# Crystals with the cubic perovskite structure compared by band gap, mean nearest-neighbour distance and density of states near the Fermi level

Here we look at 11 crystals with the cubic perovskite structure. For each one, the band gap, mean nearest-neighbour distance and density of states near the Fermi level were computed with revTPSS, using VASP, and the results are collected in the table.

```
crystal  band gap (eV)  mean nearest-neighbour distance (Å)  DOS within 0.2 eV of the Fermi level (states/eV per atom)
ScInO3            0.00                               2.1871                                                       0.46
TiBiO3            0.00                               2.1353                                                       0.46
KTaSe3            0.00                               2.7523                                                       0.41
LaTiO3            0.00                               2.1328                                                       0.41
AlGaO3            0.00                               1.9696                                                       0.39
KTaS3             0.00                               2.6237                                                       0.33
BaNbO3            0.00                               2.2209                                                       0.25
SrNbO3            0.00                               2.1917                                                       0.24
BaTaO3            0.00                               2.2187                                                       0.23
AlInO3            0.00                               1.9939                                                       0.22
BaBiO3            0.00                               2.3738                                                       0.16
```

Of all the crystals listed, KTaSe3 has the largest mean nearest-neighbour distance and AlGaO3 the smallest mean nearest-neighbour distance, with 2.7523 Å and 1.9696 Å. If you look for a link between density of states near the Fermi level and mean nearest-neighbour distance here, you will not find a clear one.